Point defects in crystals that contain titanium: density of states near the Fermi level and maximum atomic spin moment

This entry lists 8 point defects in crystals that contain titanium together with their density of states near the Fermi level and maximum atomic spin moment, which I obtained from PBEsol calculations in the unnamed code.

| crystal | crystal structure | defect | DOS within 0.4 eV of the Fermi level (states/eV per atom) | max. spin moment of an atom (μB) |
|---|---|---|---|---|
| Ti3Mn8Al | P3m1 | Mn vacancy (site 1 of 4), cell of 35 atoms | 1.13 | 1.436 |
| TiNbRu2O8 | Cmmm | O vacancy (next to 1 Nb, 1 Ru and 1 Ti), cell of 23 atoms | 0.52 | 1.019 |
| TiAlCo2 | Heusler | Ga-doped, cell of 32 atoms | 0.58 | 0.576 |
| Ti5Ge3 | P6_3/mcm | Mn-doped, cell of 32 atoms | 0.74 | 2.985 |
| Ti2MnFeO6 | R3 | Zr-doped, cell of 40 atoms | 0.42 | 3.818 |
| ZrTiH2 | Pmmm | Mn-doped, cell of 32 atoms | 0.59 | 2.423 |
| TiAlO3 | R3c | O vacancy, cell of 39 atoms | 0.48 | 0.631 |
| Sr2TiFeO6 | Fm-3m | Ba-doped, cell of 40 atoms | 0.30 | 1.525 |

The Mn vacancy in Ti3Mn8Al has the highest density of states near the Fermi level in the table, 1.13 states/eV per atom, and Ba-doped Sr2TiFeO6 the lowest, 0.30 states/eV per atom. Knowing the density of states near the Fermi level of a crystal in this table tells me little about its maximum atomic spin moment.